Computed Fermi velocity and mean nearest-neighbour distance of crystals that contain molybdenum

I calculated the Fermi velocity and mean nearest-neighbour distance of 10 crystals that contain molybdenum with PBEsol in Quantum ESPRESSO 7.5, and the results are in the table below.

| crystal | mean Fermi velocity (×10⁵ m/s) | mean nearest-neighbour distance (Å) |
|---|---|---|
| TaMo (Cmmm) | 6.95 | 2.734 |
| PtMoSi (half-Heusler) | 2.54 | 2.537 |
| WMoC (P3m1) | 6.60 | 2.104 |
| TaWMo (I4mm) | 8.27 | 2.732 |
| CoCuMo2 (P4/mmm) | 3.53 | 2.594 |
| RuWMo2 (Heusler) | 3.77 | 2.691 |
| TaMoCN (P3m1) | 3.30 | 2.183 |
| VMoN2 (P3m1) | 2.34 | 2.086 |
| TaWMo2 (Cmm2) | 7.09 | 2.705 |
| Re3Mo (Pmm2) | 4.09 | 2.748 |

- There is a general tendency for the mean nearest-neighbour distance and the Fermi velocity to rise together, though not in every case.
- Compare CoCuMo2 and WMoC: the mean nearest-neighbour distance is larger for CoCuMo2 (2.594 Å, against 2.104 Å), but the Fermi velocity is lower (3.53 ×10⁵ m/s, against 6.60 ×10⁵ m/s).
- WMoC and VMoN2 are a useful pair here: almost the same mean nearest-neighbour distance (2.104 Å versus 2.086 Å), but a clearly different Fermi velocity (6.60 ×10⁵ m/s versus 2.34 ×10⁵ m/s).
- The smallest mean nearest-neighbour distance belongs to VMoN2, at 2.086 Å. The largest belongs to Re3Mo, at 2.748 Å.